Computed minimum optical phonon frequency, formation energy and lattice parameter a of crystals with the Heusler structure

Listed below are 20 crystals with the Heusler structure together with their minimum optical phonon frequency, formation energy and lattice parameter a. These quantities were computed with PBE, and the calculations were run in GPAW 26.7.0.

| crystal | min. optical phonon at Γ (cm⁻¹) | formation energy (eV/atom) | a (Å) |
|---|---|---|---|
| LiPd2Sn | 110.54 | −0.64 | 6.352 |
| LiGa2Ir | 137.94 | −0.48 | 6.102 |
| NbWMo2 | 181.86 | −0.11 | 6.390 |
| Al2AgPd | 99.33 | −0.44 | 6.274 |
| Li2AlIn | 135.12 | −0.18 | 6.545 |
| ScGa2Au | 79.75 | −0.41 | 6.597 |
| CuHg2Sn | −48.28 | 0.28 | 7.099 |
| Ta2RuRe | 150.19 | −0.35 | 6.375 |
| MnRh2Ge | 159.59 | −0.41 | 6.089 |
| AgAuPb2 | 49.35 | 0.03 | 7.312 |
| CuAg2Sn | 83.41 | 0.10 | 6.614 |
| Li2LaCd | 74.32 | −0.10 | 7.207 |
| Al2CoRu | 212.68 | −0.62 | 5.878 |
| Al2NiRu | 200.69 | −0.67 | 5.905 |
| RuWMo2 | −35.24 | 0.19 | 6.281 |
| Ru2SiAs | 155.99 | −0.21 | 6.029 |
| CuRh2Sn | 156.57 | −0.33 | 6.228 |
| Li2CuSn | 73.39 | −0.19 | 6.322 |
| ZnAl2Pd | 80.18 | −0.30 | 6.220 |
| RbNaAu2 | 28.88 | −0.17 | 7.861 |

A larger lattice parameter a is, for the most part, accompanied by a higher formation energy. LiPd2Sn and Ru2SiAs do not follow the tendency. The lattice parameter a is 6.352 Å for LiPd2Sn and 6.029 Å for Ru2SiAs, so larger for LiPd2Sn, while the formation energy of LiPd2Sn (−0.64 eV/atom) is lower than that of Ru2SiAs (−0.21 eV/atom). Another exception concerns ScGa2Au, whose lattice parameter a of 6.597 Å is larger than the 6.281 Å of RuWMo2, while its formation energy of −0.41 eV/atom is nonetheless lower than the 0.19 eV/atom of RuWMo2. Negative entries in the phonon table represent imaginary frequencies. Such frequencies show that the structure, as given, is not stable.